For 10 crystals of space group P-3m1, the density, elastic constant C11 and elastic constant C12 were calculated with SevenNet-l3i5 using SevenNet, and the results are collected in the table below.

| crystal | density (g/cm³) | C11 (GPa) | C12 (GPa) |
|---|---|---|---|
| ZrWN2 | 11.000 | 470.70 | 283.1 |
| HfTaC2 | 12.696 | 463.38 | 137.2 |
| Ta2Co9W | 12.543 | 424.82 | 201.1 |
| ScGa2InO6 | 5.636 | 259.78 | 134.8 |
| ScGa3Cu4O8 | 5.611 | 200.99 | 84.4 |
| HfAl2PbO6 | 7.138 | 179.44 | 107.0 |
| GdInO3 | 7.799 | 178.41 | 178.4 |
| ScGa2InS6 | 3.820 | 95.50 | 65.0 |
| ScGa2InSe6 | 4.898 | 59.18 | 20.4 |
| RbAgI2 | 4.636 | 16.91 | 16.1 |

As a rule, though not in every case, the density is higher where the elastic constant C12 is higher. For ZrWN2 and HfTaC2 the pattern is reversed: ZrWN2 has the higher elastic constant C12 (283.1 GPa vs 137.2 GPa) but the lower density (11.000 g/cm³ vs 12.696 g/cm³).